For 6 crystals of the WC type that contain hafnium I computed the density of states near the Fermi level, formation energy and lattice parameter a with PBE in VASP 6.6.1, and the results are collected in the table below. The mean atomic mass column comes straight from the chemical formula rather than from the calculations.

| crystal | mean atomic mass (u) | DOS within 0.2 eV of the Fermi level (states/eV per atom) | formation energy (eV/atom) | a (Å) |
|---|---|---|---|---|
| HfV | 114.7 | 1.38 | 0.36 | 3.1007 |
| HfMn | 116.7 | 0.98 | 0.24 | 3.0504 |
| MgHf | 101.4 | 0.73 | 0.15 | 3.0421 |
| LuHf | 176.7 | 1.26 | 0.09 | 3.3338 |
| ZrHf | 134.9 | 0.91 | 0.00 | 3.2151 |
| HfGa | 124.1 | 1.05 | -0.25 | 3.1273 |

As a rough rule in this table, the lattice parameter a is larger for crystals whose mean atomic mass is higher, although not every pair follows it. The trend breaks for HfMn relative to HfV, where a higher mean atomic mass (116.7 u rather than 114.7 u) comes with a lattice parameter a that is smaller, namely 3.0504 Å rather than 3.1007 Å. Looking at the lattice parameter a, the extremes are LuHf at 3.3338 Å and MgHf at 3.0421 Å.